# Table of density and formation energy for crystals that contain mercury

This table gives 14 crystals that contain mercury with their density and formation energy, calculated in VASP 6.6.1 with PBEsol. Mean atomic mass is taken from the formula alone.

```
crystal            mean atomic mass (u)  density (g/cm³)  formation energy (eV/atom)
Mg2HgTe2Se (Imm2)                    97             5.13                       -0.65
MgHgPb2As4 (I-4)                    117             6.64                        0.03
AlHg3 (I4/mmm)                      157            11.95                        0.10
HgSnPb2S4 (P2/m)                    108             7.53                       -0.38
CdHgSeO (P3m1)                      102             7.70                       -0.42
Hg5SeS4 (R3m)                       121             7.67                       -0.17
CuHg3 (P6_3/mmc)                    166            14.37                        0.15
Li2HgSnSe3S (Cm)                     75             5.04                       -0.69
Mg3HgF8 (Pmmm)                       35             4.69                       -2.95
Hg5TeSe2S2 (R3m)                    135             7.84                       -0.16
MgHgAsBr (P3m1)                      95             5.24                       -0.42
TiHgPd2 (Heusler)                   115            11.95                       -0.41
MnHgS2 (R3m)                         80             5.74                       -0.28
ZnHgSnTe3 (Cm)                      128             6.38                       -0.15
```

Crystals with a higher mean atomic mass mostly have a higher formation energy, with some exceptions. Compare CdHgSeO and MnHgS2. CdHgSeO has a higher mean atomic mass (102 u vs 80 u), but its formation energy is lower: -0.42 eV/atom vs -0.28 eV/atom. For the 4 crystals that contain magnesium, mean formation energy is -1.00 eV/atom. For all others it is -0.24 eV/atom.